# The minimum direct gap and mean nearest-neighbour distance of crystals that contain indium

We calculated the minimum direct gap and mean nearest-neighbour distance of 15 crystals that contain indium using rSCAN as implemented in VASP. The table below collects the values. No calculation was needed for the mean atomic mass, which followed from each formula.

```
crystal	minimum direct gap (eV)	mean atomic mass (u)	mean nearest-neighbour distance (Å)
ScInO3 (R3c)	3.5	42	2.0787
Sc2GaInN4 (I-4m2)	2.2	41	2.1683
YAlInN3 (Imm2)	1.8	45	2.1742
AlIn2P3 (I-4m2)	1.8	58	2.4653
GaInCu2O4 (P-3m1)	1.5	47	1.9053
ScGa2InN4 (P2/m)	1.4	44	2.1586
Sc2InBN4 (I-4m2)	1.0	34	1.8601
ScIn2N3 (P3m1)	1.0	53	2.1302
AlInAs2 (R3m)	1.0	73	2.4995
InAlSb2 (P3m1)	0.8	96	2.7194
AlIn2Sb2P (I-4m2)	0.6	89	2.6372
Ga3InAs4 (Cm)	0.4	78	2.4775
InAgSe2 (I-42d)	0.4	95	2.6197
GaInAs2 (P-4m2)	0.3	84	2.5179
In4As3P (Amm2)	0.2	89	2.6023
```

No crystal in the table exceeded the minimum direct gap of ScInO3, which came to 3.5 eV, and none fell below the 0.2 eV of In4As3P. Broadly, the crystals with the higher mean atomic masses were those with the smaller minimum direct gaps. A counterexample came from AlIn2P3 and Sc2InBN4: with 58 u the mean atomic mass of AlIn2P3 was higher than the 34 u of Sc2InBN4, but its minimum direct gap of 1.8 eV was larger than 1.0 eV. InAlSb2 and GaInAs2 likewise went against the trend. With 96 u, InAlSb2 had a higher mean atomic mass than GaInAs2 with 84 u, while the minimum direct gap of InAlSb2, 0.8 eV, was larger than that of GaInAs2, 0.3 eV. The mean minimum direct gap was 0.5 eV for the 4 crystals that contain arsenic and 1.5 eV for the remainder.

Whether every one of these crystals could be made was not something the calculations could answer. Some were known only on paper.